The band gap and density shown below for 11 crystals that contain magnesium were calculated with LDA, with every run done in VASP.

| crystal | structure | band gap (eV) | density (g/cm³) |
|---|---|---|---|
| MgSiO3 | C2/c | 4.697 | 3.176 |
| Mg4SiGe3N8 | P1 | 3.349 | 4.208 |
| Mg2Zn3SeS4 | I-4m2 | 2.338 | 3.662 |
| MgSiAs2 | I-42d | 1.050 | 3.665 |
| MgZnHg2Te4 | I-4 | 0.469 | 6.591 |
| MgCd2O3 | Cm | 0.411 | 5.776 |
| MgHgSe2 | P3m1 | 0.234 | 5.930 |
| Mg3BeHg3Te7 | R3m | 0.233 | 5.949 |
| MgAgSb | half-Heusler | 0.000 | 6.403 |
| MgHg | CsCl type | 0.000 | 9.547 |
| Mg2ZnCu3 | R-3m | 0.000 | 6.122 |

The density ranges from 3.176 g/cm³ for MgSiO3 to 9.547 g/cm³ for MgHg. Sorting the table by density shows the band gap mostly decreasing as the density increases. The rule does not hold for every pair. Although MgZnHg2Te4 has the higher density (6.591 g/cm³, compared with 5.949 g/cm³ for Mg3BeHg3Te7), its band gap of 0.469 eV is larger than the 0.233 eV of Mg3BeHg3Te7. If we split the table into crystals that contain silicon and those that do not, the 3 in the first group have a mean density of 3.683 g/cm³ and the rest a mean of 6.247 g/cm³.